**Computed shear modulus, volume per atom and minimum optical phonon frequency for crystals that contain cobalt**

This entry collects 12 crystals that contain cobalt. For each one I list the shear modulus, volume per atom and minimum optical phonon frequency, calculated in SevenNet at the SevenNet-0 level.

| crystal | shear modulus (GPa) | volume per atom (Å³) | min. optical phonon at Γ (cm⁻¹) |
|---|---|---|---|
| TiAlCoRu (F-43m) | 61 | 13.417 | 115 |
| Al2CoCuRu2 (P4/mmm) | 54 | 12.997 | 105 |
| CoPdPt (P3m1) | 66 | 14.105 | 64 |
| ZrCoRuSi2 (I-4m2) | 49 | 14.685 | 123 |
| Co2Ni3Cu3 (P4mm) | 50 | 11.155 | 62 |
| Li2CoGeO4 (P2/m) | 41 | 9.218 | −61 |
| Mn3Co4WP4 (Pm) | 46 | 11.530 | 52 |
| Co4Cu (Cm) | 49 | 11.142 | 68 |
| TaCo3Rh3W (P-4m2) | 55 | 13.455 | 71 |
| CoNi8 (I4/mmm) | 81 | 10.834 | 174 |
| Co2SbAs (Cm) | 40 | 15.482 | 36 |
| Co2Rh (CdI2 type) | 68 | 11.975 | 87 |

The shear modulus and the minimum optical phonon frequency tend to rise together in this table, although a few rows break the pattern. CoPdPt and ZrCoRuSi2 do not fit the trend: shear modulus 66 GPa against 49 GPa, yet minimum optical phonon frequency 64 cm⁻¹ against 123 cm⁻¹, so the minimum optical phonon frequency of CoPdPt is lower. In the phonon table below, a negative frequency stands for an imaginary one. I read any such entry as a sign that the structure is not stable in this form.